Listed below are the change in volume per atom and substitution energy of 14 yttrium-doped crystals, each of them calculated at the HSE06 level with the unnamed plane-wave code.

\begin{tabular}{lrrrr}
\hline
crystal & crystal structure & defect & change in volume (\%) & substitution energy (eV) \\
\hline
IrO2 & P4\_2/mnm & Y-doped, cell of 24 atoms & 4.59 & -5.3 \\
SrTiO3 & I4/mcm & Y-doped, cell of 40 atoms & -0.78 & -0.2 \\
ScS & rock salt & Y-doped, cell of 54 atoms & 0.76 & -0.2 \\
HfNb3O6 & R-3 & Y-doped, cell of 40 atoms & 1.27 & 0.6 \\
Ba5Ga5Sn & P-6m2 & Y-doped, cell of 33 atoms & -2.27 & 0.2 \\
Cu2ZnSnSe4 & I-4 & Y-doped, cell of 32 atoms & 0.95 & -2.3 \\
Hf4BiAsP2 & P-6m2 & Y-doped, cell of 32 atoms & 1.36 & -0.6 \\
SrSc2O4 & Cmcm & Y-doped, cell of 42 atoms & -1.41 & -0.3 \\
Sc9ZrIn2 & P4/mmm & Y-doped, cell of 24 atoms & 1.30 & 0.4 \\
ScInCu & P6\_3/mmc & Y-doped, cell of 36 atoms & 1.32 & -0.1 \\
ScNbO4 & P2/c & Y-doped, cell of 24 atoms & 2.39 & -0.1 \\
Ta & bcc & Y-doped, cell of 32 atoms & 1.22 & 2.2 \\
W & bcc & Y-doped, cell of 32 atoms & 1.41 & 2.5 \\
Pt & fcc & Y-doped, cell of 36 atoms & 1.42 & -4.3 \\
\hline
\end{tabular}

Of all the crystals listed, Y-doped W shows the highest substitution energy (2.5 eV), while the lowest substitution energy belongs to Y-doped IrO2 (−5.3 eV). No clear relation between the substitution energy and the change in volume per atom emerges from these results.

Here the defects carry no charge, and their energies are defined with respect to atoms exchanged with the pure elements.